Data brief: phonon-limited resistivity at 300 K, electron–phonon coupling constant and mean nearest-neighbour distance of crystals of two elements

The phonon-limited resistivity at 300 K, electron–phonon coupling constant and mean nearest-neighbour distance of 12 crystals of two elements were computed at the PBEsol level with the unnamed code. The table below gives the results. The mean atomic mass in the table was not a calculated result but followed from the formula.

```
crystal  structure  resistivity from phonons at 300 K (μΩ cm)  mean atomic mass (u)  electron–phonon coupling λ  mean nearest-neighbour distance (Å)
W3Mo         Fm-3m                                        5.8                   162                       0.312                                2.727
PdPt          R-3m                                        8.4                   151                       0.391                                2.747
Zr3O        P6_322                                      108.2                    72                       0.748                                2.250
AuRh        P4/nmm                                       14.4                   150                       0.352                                2.683
AgAu          Pmma                                        2.8                   152                       0.160                                2.831
Ta3Mo        Fm-3m                                        9.6                   160                       0.621                                2.802
TiW3         Fm-3m                                        6.8                   150                       0.343                                2.721
Ta3Nb        Fm-3m                                       13.5                   159                       1.014                                2.840
Y3O         P6_322                                       77.6                    71                       0.638                                2.419
Hf2N          Pnnm                                       28.0                   124                       0.391                                2.221
TaNi3     P6_3/mmc                                       29.4                    89                       0.338                                2.495
TaIr3     P6_3/mmc                                        8.9                   189                       0.206                                2.725
```

The mean atomic mass mostly fell as the phonon-limited resistivity at 300 K rose across the table. Against this, TaIr3 had a higher phonon-limited resistivity at 300 K than AgAu (8.9 μΩ cm and 2.8 μΩ cm), while its mean atomic mass was higher (189 u and 152 u). The phonon-limited resistivity at 300 K was highest for Zr3O, with 108.2 μΩ cm, and lowest for AgAu, with 2.8 μΩ cm.